The formation energy, effective electron mass and band gap of 6 crystals of space group Pm were calculated with r2SCAN+D3(BJ) in GPAW 26.7.0, and the results are collected in the following table. The mean atomic mass is included for reference. It is derived from the formula rather than from the calculations.

```json
[
  {"crystal": "In8Se7S", "formation energy (eV/atom)": -0.6794, "mean atomic mass (u)": 93.96, "electron mass (mₑ)": 0.1, "band gap (eV)": 0.867},
  {"crystal": "AlGa2In5Te3Se5", "formation energy (eV/atom)": -0.5578, "mean atomic mass (u)": 94.89, "electron mass (mₑ)": 0.1, "band gap (eV)": 0.790},
  {"crystal": "Ga3In5Se5S3", "formation energy (eV/atom)": -0.6900, "mean atomic mass (u)": 79.64, "electron mass (mₑ)": 0.2, "band gap (eV)": 1.084},
  {"crystal": "GaIn3S4", "formation energy (eV/atom)": -0.7683, "mean atomic mass (u)": 67.80, "electron mass (mₑ)": 0.2, "band gap (eV)": 1.305},
  {"crystal": "W3MoTe3SeS4", "formation energy (eV/atom)": -0.6324, "mean atomic mass (u)": 103.12, "electron mass (mₑ)": 0.6, "band gap (eV)": 0.733},
  {"crystal": "W2Mo2Te3Se4S", "formation energy (eV/atom)": -0.5406, "mean atomic mass (u)": 107.53, "electron mass (mₑ)": 0.6, "band gap (eV)": 0.798}
]
```

A higher mean atomic mass is, for most entries, accompanied by a smaller band gap. W2Mo2Te3Se4S and AlGa2In5Te3Se5 run counter to this tendency. With 107.53 u, W2Mo2Te3Se4S has a higher mean atomic mass than AlGa2In5Te3Se5 with 94.89 u, but a larger band gap: 0.798 eV compared with 0.790 eV. Among the entries, 3 crystals contain tellurium. Their mean band gap is 0.774 eV, against 1.085 eV for the rest of the table.